Calculated work function, density of states near the Fermi level and energy above the bulk of sheets that contain tellurium

Below are 7 sheets that contain tellurium with their work function, density of states near the Fermi level and energy above the bulk. All values were calculated with PBE+D3(BJ) using Quantum ESPRESSO.

| crystal | form | work function (eV) | DOS within 0.2 eV of the Fermi level (states/eV per atom) | energy above the bulk (J/m²) |
|---|---|---|---|---|
| La2TeI2 | 2 layers | 3.82 | 0.5 | 0.261 |
| SiTe2 | 5 layers | 4.73 | 0.5 | 0.461 |
| CuTe | 2 layers | 4.40 | 0.4 | 0.665 |
| SnTeS | 2 layers | 5.45 | 0.3 | 0.364 |
| In2Te3 | 3 layers | 5.22 | 0.3 | 0.556 |
| In3Te4 | 2 layers | 4.96 | 0.2 | 0.470 |
| Tl2GePbTe2 | 2 layers | 5.00 | 0.1 | 0.400 |

Energy above the bulk ranges from 0.261 J/m² for La2TeI2 to 0.665 J/m² for CuTe. Here energy above the bulk and density of states near the Fermi level vary without a clear connection. Nearly equal energy above the bulk does not mean nearly equal density of states near the Fermi level. For SiTe2 and In3Te4 the energy above the bulk is 0.461 J/m² and 0.470 J/m², the density of states near the Fermi level 0.5 states/eV per atom and 0.2 states/eV per atom.